All elastic constant C44, shear modulus and mean nearest-neighbour distance values for the 13 crystals of three elements below were calculated in MACE at the MACE-MPA-0 level.

```
crystal   structure  C44 (GPa)  shear modulus (GPa)  mean nearest-neighbour distance (Å)
Cs2PbCl6      Fm-3m        4.6                 5.13                                2.863
InAgSe2        P3m1        6.5                 8.49                                2.617
TiVC            R3m       16.4                33.70                                2.057
ErTaO4        I-4m2       34.2                49.20                                2.025
HfSiS4     I4_1/amd       40.6                30.10                                2.211
MgCdAg2     Heusler       42.9                16.36                                2.905
GaBP2           R3m       44.4                46.08                                2.077
Hf3Sn3N8       R-3m       59.9                77.36                                2.136
GaBO3          R-3c       73.7                98.67                                1.514
Fe3ReN        Pm-3m      105.8               110.83                                2.034
TaVGe2         R-3m      113.7                54.29                                2.524
Lu3GaN4       Pm-3m      121.0               126.15                                2.326
FeCoPt2       I-4m2      123.3                86.86                                2.671
```

In general, a higher shear modulus goes along with a higher elastic constant C44 in this set. TiVC and MgCdAg2 go against this: TiVC has the higher shear modulus of the two (33.70 GPa against 16.36 GPa), yet its elastic constant C44 is lower (16.4 GPa against 42.9 GPa). Of all the crystals in the table, Lu3GaN4 shows the highest shear modulus (126.15 GPa) and Cs2PbCl6 the lowest (5.13 GPa).